# Results for point defects in crystals that contain germanium: change in volume per atom and distance to the site's neighbours

This table gives calculated values of the change in volume per atom and distance to the site's neighbours for 13 point defects in crystals that contain germanium. The calculations used PET-OMat-S and were carried out in UPET 0.3.1.

| crystal | crystal structure | defect | change in volume (%) | mean distance to neighbours (Å) |
|---|---|---|---|---|
| Si8Ge3Sn | P3m1 | B-doped, cell of 36 atoms | -2.576 | 2.11 |
| ZnGeAs2 | I-42d | Fe-doped, cell of 32 atoms | -1.056 | 2.35 |
| ZnGeN2 | P3m1 | 11.1% Al | -0.379 | 1.90 |
| CdGeP2 | I-42d | V-doped, cell of 32 atoms | -0.142 | 2.31 |
| Si5GeN8 | R-3m | Al-doped, cell of 56 atoms | -0.112 | 1.96 |
| Th2SiGeO8 | I-4m2 | Al-doped, cell of 48 atoms | -0.035 | 1.79 |
| Si5GeSn2 | P-42m | Ga-doped, cell of 32 atoms | 0.126 | 2.45 |
| WSiGe | Cmmm | Ga-doped, cell of 36 atoms | 0.540 | 2.72 |
| Si6Ge3Sn | Imm2 | Ga-doped, cell of 30 atoms | 0.664 | 2.44 |
| Si5Ge | P3m1 | 2.5% In | 1.376 | 2.54 |
| Ge2SnTe2Se | P3m1 | Br-doped, cell of 24 atoms | 1.472 | 3.13 |
| Ge3Sn2 | Cm | 5.56% Sb | 1.912 | 2.87 |
| SiGe3 | P-6m2 | 12.5% Sb | 2.409 | 2.66 |

The change in volume per atom and the distance to the site's neighbours vary largely in the same direction: a larger change in volume per atom usually coincides with a larger distance to the site's neighbours. One deviation concerns Al-doped Th2SiGeO8 and Fe-doped ZnGeAs2. The change in volume per atom is larger for Al-doped Th2SiGeO8, at -0.035 % against -1.056 %, but the distance to the site's neighbours of Al-doped Th2SiGeO8, 1.79 Å, is smaller than that of Fe-doped ZnGeAs2, 2.35 Å. The distance to the site's neighbours ranges from 1.79 Å for Al-doped Th2SiGeO8 to 3.13 Å for Br-doped Ge2SnTe2Se.